Calculated volume per atom, density and Fermi velocity for crystals that contain antimony

For 11 crystals that contain antimony, the table gives the volume per atom, density and Fermi velocity as calculated in VASP at the r2SCAN+rVV10 level.

```
crystal,structure,volume per atom (Å³),density (g/cm³),mean Fermi velocity (×10⁵ m/s)
SnSb,P6/mmm,27.74,7.20,14.1
PbSb,P6/mmm,30.02,9.10,13.6
BSbAsP,R3m,18.60,5.32,13.5
Zn3Sb,Cu3Au type,18.04,7.32,12.7
InSb,rock salt,27.82,7.06,10.0
Ag3Sb,Pmm2,19.38,9.54,9.7
In2BiSb,P4mm,29.76,7.82,6.1
BSbN2,R3m,10.52,6.33,5.2
BSbN2,Cmm2,12.25,5.44,4.5
TaGe2Sb,R3m,20.60,9.03,3.7
SnSbBr,P3m1,32.28,5.49,3.1
```

In this table the density and the Fermi velocity show no clear relation.